### Crystals that contain nitrogen: maximum lasting d-shell moment and maximum instantaneous d-shell moment

We calculated the maximum lasting d-shell moment and maximum instantaneous d-shell moment of 8 crystals that contain nitrogen with PBEsol+DMFT, using w2dynamics 1.1.5 on the bands of Quantum ESPRESSO 7.5, and collected the results in the table. The structures themselves were relaxed with r2SCAN, not with the method used for the values. The DMFT results are for the paramagnetic state at 600 K. The formula alone determines the mean atomic mass, so that column is not a result of the calculations.

\begin{tabular}{lrrrr}
\hline
crystal & structure & max. lasting moment of a d shell (μB) & mean atomic mass (u) & max. instantaneous moment of a d shell (μB) \\
\hline
Hf2NbN & Cmmm & 0.119 & 116.0 & 1.73 \\
TaNbN & P4/nmm & 0.102 & 96.0 & 1.70 \\
WMoN2 & Pmm2 & 0.076 & 77.0 & 1.70 \\
Mo2N & P-31m & 0.086 & 68.6 & 1.76 \\
ZrNbCN & R3m & 0.077 & 52.5 & 1.64 \\
CrN & rock salt & 2.784 & 33.0 & 3.00 \\
Ti2N2O & Cmc2\_1 & 0.051 & 27.9 & 1.33 \\
MgCrN2 & P6\_3/mmc & 0.101 & 26.1 & 1.83 \\
\hline
\end{tabular}

CrN has the largest maximum lasting d-shell moment, 2.784 μB, and Ti2N2O the smallest, 0.051 μB. In most cases a crystal with a larger maximum lasting d-shell moment than another also has a larger maximum instantaneous d-shell moment. An exception is Hf2NbN: its maximum lasting d-shell moment is larger than that of MgCrN2 (0.119 μB against 0.101 μB), yet its maximum instantaneous d-shell moment is smaller (1.73 μB against 1.83 μB).